# Titanium-doped crystals: density of states near the Fermi level, substitution energy and change in volume per atom

We report calculated density of states near the Fermi level, substitution energy and change in volume per atom for 15 titanium-doped crystals. Calculations used HSE06 in the unnamed code.

| crystal | crystal structure | defect | DOS within 0.4 eV of the Fermi level (states/eV per atom) | substitution energy (eV) | change in volume (%) |
|---|---|---|---|---|---|
| Y4ScAs5 | I4/m | Ti-doped, cell of 40 atoms | 0.108 | 1.735 | −1.08 |
| ZrNi2Si2 | I4/mmm | Ti-doped, cell of 25 atoms | 0.414 | 1.212 | −1.14 |
| TaV2 | cubic Laves | Ti-doped, cell of 24 atoms | 1.062 | 0.913 | 0.93 |
| YZrN2 | R-3m | Ti-doped, cell of 28 atoms | 0.197 | 0.809 | −1.39 |
| Zr5Ge3 | P6_3/mcm | Ti-doped, cell of 32 atoms | 0.391 | 0.717 | −0.77 |
| Hf2Ge | I4/mcm | Ti-doped, cell of 24 atoms | 0.302 | 0.358 | −0.98 |
| V | bcc | Ti-doped, cell of 32 atoms | 1.227 | 0.338 | 0.84 |
| ScZr3Co8 | R3m | Ti-doped, cell of 48 atoms | 0.780 | 0.155 | −0.38 |
| Hf5N4 | R-3m | Ti-doped, cell of 36 atoms | 0.363 | 0.051 | −0.87 |
| V3Sn | Pm-3n | Ti-doped, cell of 32 atoms | 0.879 | 0.034 | 0.88 |
| NbIr | P4/mmm | Ti-doped, cell of 32 atoms | 0.661 | −0.532 | −0.23 |
| TaC | rock salt | Ti-doped, cell of 54 atoms | 0.230 | −1.037 | −0.27 |
| W2C | P-31m | Ti-doped, cell of 27 atoms | 0.408 | −2.108 | −0.11 |
| MoN | WC type | Ti-doped, cell of 36 atoms | 0.424 | −3.851 | −0.34 |
| AgPt3 | Cu3Au type | Ti-doped, cell of 32 atoms | 0.647 | −4.324 | −0.47 |

The change in volume per atom of Ti-doped TaV2, 0.93 %, is the maximum of the set. The minimum, −1.39 %, belongs to Ti-doped YZrN2. The data show a general trend of density of states near the Fermi level rising with change in volume per atom. Compared with Ti-doped ZrNi2Si2, Ti-doped TaC has a larger change in volume per atom (−0.27 % against −1.14 %), while its density of states near the Fermi level is lower (0.230 states/eV per atom against 0.414 states/eV per atom). A second exception is Ti-doped W2C against Ti-doped ScZr3Co8: the change in volume per atom of Ti-doped W2C is larger (−0.11 % against −0.38 %), yet its density of states near the Fermi level is lower (0.408 states/eV per atom against 0.780 states/eV per atom). The change in volume per atom averages 0.88 % over the 3 entries that contain vanadium and −0.67 % over all other entries. The defect energies refer to neutral defects, with atoms exchanged with the pure elements.